Substitution energy and density of states near the Fermi level across point defects in crystals that contain oxygen

Using PBEsol as implemented in Quantum ESPRESSO, we obtain the substitution energy and density of states near the Fermi level of 12 point defects in crystals that contain oxygen, shown in the table.

| crystal | crystal structure | defect | substitution energy (eV) | DOS within 0.4 eV of the Fermi level (states/eV per atom) |
|---|---|---|---|---|
| OsO2 | P4_2/mnm | H-doped, cell of 24 atoms | 3.21 | 0.6 |
| Zr4O | Pm-3m | S-doped, cell of 35 atoms | 2.88 | 0.8 |
| NbRuO4 | Cmmm | N-doped, cell of 24 atoms | 2.67 | 0.6 |
| IrO2 | P4_2/mnm | P-doped, cell of 24 atoms | 2.41 | 0.5 |
| KNb4O5F | P4/mmm | N-doped, cell of 33 atoms | 2.30 | 0.3 |
| Zr4Pd2O | Fd-3m | N-doped, cell of 28 atoms | 1.32 | 0.9 |
| Ti3WO8 | Cmmm | Ta-doped, cell of 24 atoms | 1.17 | 0.5 |
| Ti4Cu2O | F-43m | Li-doped, cell of 28 atoms | 0.84 | 1.0 |
| AlGaCO | P3m1 | Zn-doped, cell of 36 atoms | 0.52 | 0.1 |
| InCu3O2 | R-3m | Cd-doped, cell of 24 atoms | 0.45 | 0.2 |
| CuO | wurtzite | Cl-doped, cell of 36 atoms | 0.19 | 1.0 |
| Cu2GeO4 | I4_1/amd | Al-doped, cell of 28 atoms | -2.53 | 0.5 |

The density of states near the Fermi level and the substitution energy show no clear relation in this table.

Each defect is neutral, and its energy refers to exchange of atoms with the pure elements.